We calculate the bulk modulus, Poisson's ratio and Young's modulus of 14 crystals of space group P-3m1 that contain cadmium with PET-OMat-S, using UPET, and collect the results in the table below.

```
crystal,bulk modulus (GPa),Poisson's ratio,Young's modulus (GPa)
MgCd2Se2S,66,0.282,86
Lu2YCd3,58,0.286,75
Cd3SeS2,67,0.291,83
LuY2Cd3,56,0.292,70
Cd2SnTe2Se,46,0.306,54
CdNiSn2,64,0.306,74
Cd2SnS3,63,0.316,69
LaCd2Ge2,56,0.353,49
CaCdO2,92,0.356,79
CdPb2Te2Se,43,0.357,37
CdPb2Te3,39,0.359,33
CdAuSn2,41,0.383,29
MnCdTe2,47,0.399,29
Mg2CdBi2,38,0.435,15
```

Crystals with a higher Young's modulus mostly have a lower Poisson's ratio. CaCdO2 departs from this tendency. Its Young's modulus is higher than that of Cd2SnTe2Se (79 GPa against 54 GPa), but its Poisson's ratio is higher (0.356 against 0.306).